The table brings together 16 point defects in crystals that contain germanium and their maximum gap near the Fermi level, outward shift of the neighbours and maximum shift of a host atom, every figure the result of a calculation with PBE, run in VASP.

```
crystal	crystal structure	defect	max. gap near the Fermi level (eV)	mean outward shift of neighbours (Å)	max. shift of a host atom (Å)
Hf3GeO8	P-43m	O vacancy (4-fold site), cell of 23 atoms	3.1	-0.328	0.33
SiGe3O8	Immm	Si-on-Ge antisite (site 2 of 2), cell of 36 atoms	1.9	-0.074	0.09
Si3GeO8	Immm	O vacancy (site 2 of 3), cell of 35 atoms	2.4	-0.014	0.11
Ge3SnSe3S	R3m	Sn vacancy, cell of 31 atoms	0.4	0.010	0.58
MgGeN2	R-3m	N vacancy, cell of 27 atoms	1.3	0.028	0.06
SiGe5N8	Pm	Ge vacancy (site 1 of 5), cell of 27 atoms	1.4	0.030	0.22
Si7Ge	P-4m2	Ge-on-Si antisite (site 2 of 4), −3% biaxial strain in the (001) plane, cell of 32 atoms	0.2	0.037	0.04
Si5Ge2	R-3m	Ge-on-Si antisite (site 2 of 5), cell of 42 atoms	0.6	0.047	0.05
Ge2SiN4	Imma	Ge-on-Si antisite, cell of 28 atoms	2.3	0.070	0.08
Mg4SiGeO8	P3m1	Mg vacancy (site 2 of 2), cell of 27 atoms	3.6	0.076	0.08
Mg2TiGeO6	R3	Mg-on-Ti antisite, cell of 40 atoms	3.2	0.082	0.11
Ge3SnO8	Cmmm	Ge vacancy (site 1 of 2), cell of 23 atoms	1.3	0.097	0.13
SiGe2SnO8	Pmmm	Sn-on-Ge antisite (site 2 of 2), cell of 36 atoms	1.4	0.106	0.14
Si2GeN4	Pm	Si vacancy (site 2 of 4), cell of 27 atoms	2.5	0.107	0.20
GeSnO4	I-4m2	Ge vacancy, cell of 29 atoms	0.9	0.141	0.80
ZrHfGe2O8	I-4	Hf-on-Ge antisite (site 2 of 2), cell of 24 atoms	4.1	0.174	0.18
```

Of all the crystals here, the Hf-on-Ge antisite in ZrHfGe2O8 has the largest outward shift of the neighbours, at 0.174 Å, and the O vacancy in Hf3GeO8 the smallest outward shift of the neighbours, at -0.328 Å. There is no obvious pattern linking the maximum gap near the Fermi level to the outward shift of the neighbours in this set.